### Results for crystals that contain sulfur: volume per atom and density of states near the Fermi level

The values of volume per atom and density of states near the Fermi level shown here for 6 crystals that contain sulfur were obtained from calculations with MS2, run in VASP. The mean atomic mass is not a result of the calculations, but follows directly from the chemical formula.

| crystal | mean atomic mass (u) | volume per atom (Å³) | DOS within 0.2 eV of the Fermi level (states/eV per atom) |
|---|---|---|---|
| Hf2SN (P4/mmm) | 101 | 14.10 | 0.48 |
| LaS (rock salt) | 85 | 25.06 | 0.53 |
| SrRuS3 (cubic perovskite) | 57 | 21.16 | 0.58 |
| Zr2SN (P4/mmm) | 57 | 14.86 | 0.52 |
| Hf2SN (Pmm2) | 101 | 14.31 | 0.46 |
| NbS (NiAs type) | 62 | 15.67 | 0.67 |

Crystals with a higher density of states near the Fermi level tend to have a larger volume per atom as well, though not in every case. The comparison of NbS with LaS runs against the tendency: the density of states near the Fermi level of NbS is higher (0.67 states/eV per atom against 0.53 states/eV per atom), whereas its volume per atom is smaller (15.67 Å³ against 25.06 Å³).